## Crystals that contain hafnium, longitudinal speed of sound and Debye temperature

Calculated longitudinal speed of sound and Debye temperature for 12 crystals that contain hafnium (HSE06, the unnamed code). Unlike the other columns, the mean atomic mass follows from the formula alone.

| crystal | longitudinal speed of sound (km/s) | mean atomic mass (u) | elastic Debye temperature (K) |
|---|---|---|---|
| ScHfSn (P4/nmm) | 4.198 | 114.1 | 259.97 |
| HfZn3Al3 (R-3m) | 5.142 | 65.1 | 380.97 |
| Hf2AlN (R-3m) | 5.274 | 99.5 | 404.75 |
| HfTa2SiC4 (P3m1) | 5.490 | 77.1 | 376.37 |
| HfTa3CN3 (Pm-3m) | 6.184 | 96.9 | 506.44 |
| HfTi2N (Cmmm) | 6.226 | 72.1 | 497.38 |
| HfTa3C4 (Pmmm) | 6.737 | 96.2 | 600.49 |
| HfVSn2O8 (Immm) | 7.202 | 49.6 | 570.01 |
| HfNb3CN3 (Pm-3m) | 7.541 | 63.9 | 628.61 |
| Zr3HfCN3 (Pm-3m) | 7.728 | 63.3 | 668.20 |
| HfTi3CN3 (Pm-3m) | 8.505 | 47.0 | 772.41 |
| HfV3C4 (Pm-3m) | 8.561 | 47.4 | 802.91 |

The Debye temperature broadly follows the longitudinal speed of sound: a higher longitudinal speed of sound usually comes with a higher Debye temperature. The trend fails for HfTa2SiC4 and HfZn3Al3. Although the longitudinal speed of sound of HfTa2SiC4 is higher (5.490 km/s, against 5.142 km/s), its Debye temperature is lower, at 376.37 K against 380.97 K. HfV3C4 has the highest longitudinal speed of sound, at 8.561 km/s. ScHfSn has the lowest, at 4.198 km/s. Taking only the 7 crystals that contain carbon gives a mean longitudinal speed of sound of 7.249 km/s. All other entries give 5.608 km/s.

Caution: some of these crystals exist only on paper, and the calculations cannot tell which of them can be made.